# Table of mean nearest-neighbour distance and minimum direct gap for crystals that contain phosphorus

The table below lists the mean nearest-neighbour distance and minimum direct gap of 6 crystals that contain phosphorus. All values were calculated with revPBE+D3(BJ) in SIESTA.

| crystal | structure | mean nearest-neighbour distance (Å) | minimum direct gap (eV) |
|---|---|---|---|
| Li2PNO2 | Cmc2_1 | 1.70 | 6.1 |
| Al3AsP2 | P3m1 | 2.36 | 2.5 |
| Ga3AsP2 | P3m1 | 2.38 | 1.4 |
| GaInP2 | R3m | 2.41 | 0.9 |
| Ga3SbAsP | Imm2 | 2.47 | 0.5 |
| In3AsP2 | P3m1 | 2.57 | 0.4 |

Of the crystals listed, Li2PNO2 has the largest minimum direct gap, at 6.1 eV, and In3AsP2 has the smallest minimum direct gap, at 0.4 eV. The two rankings are exact opposites: arranging the crystals by the minimum direct gap gives the mean nearest-neighbour distance sequence in reverse.